## Calculated surface energy, maximum atomic spin moment and density of states near the Fermi level of films that contain rhodium

Using PBEsol in Quantum ESPRESSO, surface energy, maximum atomic spin moment and density of states near the Fermi level were calculated for 6 films that contain rhodium, and the table gives the results.

| crystal | crystal structure | film | surface energy (J/m²) | max. spin moment of an atom (μB) | DOS within 0.2 eV of the Fermi level (states/eV per atom) |
|---|---|---|---|---|---|
| Co4Rh(110) | I4/m | 7.9 Å | 2.946 | 2.03 | 1.19 |
| Co2Rh2Ru(110) | I4/mmm | 5.6 Å | 2.947 | 1.88 | 1.49 |
| VRh2Sn(100) | I4/mmm | 4.0 Å | 1.914 | 0.00 | 0.94 |
| CoRh(11-20) | R-3m | 7.8 Å | 2.627 | 2.01 | 1.44 |
| AlCoRh(11-20) | P3m1 | 5.4 Å | 2.211 | 1.68 | 1.25 |
| Co2RhRu2(11-20) | R3m | 7.8 Å | 2.906 | 1.76 | 1.48 |

The surface energy and the maximum atomic spin moment tend to rise together: a crystal whose surface energy is higher usually has a larger maximum atomic spin moment. Against the trend, the maximum atomic spin moment of Co2Rh2Ru(110) (1.88 μB) is smaller than that of Co4Rh(110) (2.03 μB), even though the surface energy of Co2Rh2Ru(110) is higher, 2.947 J/m² against 2.946 J/m². At the top of the range, Co4Rh(110) reaches a maximum atomic spin moment of 2.03 μB. At the bottom stands VRh2Sn(100) with 0.00 μB.